### Computed mean nearest-neighbour distance and density for crystals that contain palladium

Calculations with WC in SIESTA 5.4.2 supply the mean nearest-neighbour distance and density of 10 crystals that contain palladium, which the following table sets side by side.

| crystal | mean nearest-neighbour distance (Å) | density (g/cm³) |
|---|---|---|
| Cu2AgAu2PdSn2 (Pm) | 2.7315 | 12.04 |
| CoPd (P4/mmm) | 2.6170 | 10.76 |
| CuAgPdSn (F-43m) | 2.7526 | 10.25 |
| MnPd (CsCl type) | 2.6543 | 9.31 |
| Pd4SiGe3 (I4mm) | 2.5532 | 9.12 |
| CuPdSn2 (Pnnm) | 2.6636 | 8.74 |
| PdGe2 (I4/mcm) | 2.6310 | 8.26 |
| PdF2 (rutile) | 2.0835 | 5.97 |
| Na2PdI6 (Fm-3m) | 2.9403 | 4.76 |
| LiMg2Pd (Heusler) | 2.7904 | 4.02 |

In these crystals, the mean nearest-neighbour distance does not follow the density in any clear way. Na2PdI6 has the largest mean nearest-neighbour distance in the table, 2.9403 Å, while PdF2 has the smallest, 2.0835 Å.